This exercise uses calculated data for 9 crystals that contain scandium. The table gives band gap, mean nearest-neighbour distance and formation energy, obtained with r2SCAN in the unnamed plane-wave code. The mean atomic masses require no calculation. They are taken from the formulas.

| crystal | structure | band gap (eV) | mean atomic mass (u) | mean nearest-neighbour distance (Å) | formation energy (eV/atom) |
|---|---|---|---|---|---|
| Sc2GeTe | R-3m | 0.00 | 73 | 2.8004 | −1.20 |
| YScAlN3 | Imm2 | 0.96 | 34 | 2.1558 | −1.64 |
| Sc3InN4 | Pmmm | 1.09 | 38 | 2.2500 | −1.60 |
| NaSc2AgTe3Se | P4/mmm | 0.00 | 85 | 2.9312 | −1.08 |
| ScPO4 | I-4 | 5.79 | 23 | 1.6008 | −3.02 |
| ScAlN2 | I-42d | 3.14 | 25 | 1.9584 | −1.66 |
| ScRhGe | P-62m | 0.00 | 73 | 2.6127 | −1.07 |
| NaScZn4As4 | P2/m | 0.20 | 63 | 2.5475 | −0.61 |
| ScAlIn4As4N2 | P3m1 | 0.00 | 72 | 2.3166 | −0.37 |

Next we compare the mean nearest-neighbour distance with the mean atomic mass. Crystals with a larger mean nearest-neighbour distance mostly have a higher mean atomic mass as well. An exception to the trend: NaScZn4As4 has a larger mean nearest-neighbour distance than ScAlIn4As4N2 (2.5475 Å against 2.3166 Å), but a lower mean atomic mass (63 u against 72 u). The mean nearest-neighbour distance ranges from 1.6008 Å for ScPO4 to 2.9312 Å for NaSc2AgTe3Se. So NaSc2AgTe3Se has the largest value, and ScPO4 has the smallest.

These results do not show which crystals can actually be made. Some of the crystals are known only from calculations.